Listed are 9 crystals of space group P3m1 that contain tin with their density, elastic constant C12, Debye temperature and elastic constant C44, all calculated with SevenNet-l3i5 as implemented in SevenNet.

\begin{tabular}{lrrrr}
\hline
crystal & density (g/cm³) & C12 (GPa) & elastic Debye temperature (K) & C44 (GPa) \\
\hline
MgSnN2 & 4.9 & 86.13 & 443.0 & 46.1 \\
CdSnN2 & 6.5 & 88.83 & 305.0 & 29.6 \\
NiAuSn2 & 10.1 & 81.31 & 180.8 & 25.2 \\
Si5Ge6Sn & 4.1 & 49.82 & 313.2 & 24.5 \\
MgSnP2 & 3.3 & 35.99 & 286.8 & 19.1 \\
AuPdSnSb & 10.1 & 79.94 & 148.5 & 15.7 \\
Si3Sn5 & 4.8 & 39.15 & 198.7 & 13.6 \\
MgSnAs2 & 4.3 & 38.75 & 200.8 & 12.3 \\
InCuSn & 7.3 & 49.48 & 101.4 & 7.6 \\
\hline
\end{tabular}

The elastic constants C12 span 35.99 GPa (MgSnP2) to 88.83 GPa (CdSnN2). In general, the elastic constant C12 is higher where the elastic constant C44 is higher. Compare MgSnP2 with InCuSn: the elastic constant C44 is 19.1 GPa against 7.6 GPa, while the elastic constant C12 is 35.99 GPa against 49.48 GPa, so the elastic constant C12 of MgSnP2 is lower despite its higher elastic constant C44. The elastic constant C12 does not change in one direction through MgSnN2 86.13 GPa, MgSnP2 35.99 GPa, MgSnAs2 38.75 GPa, although only a single element descends its group.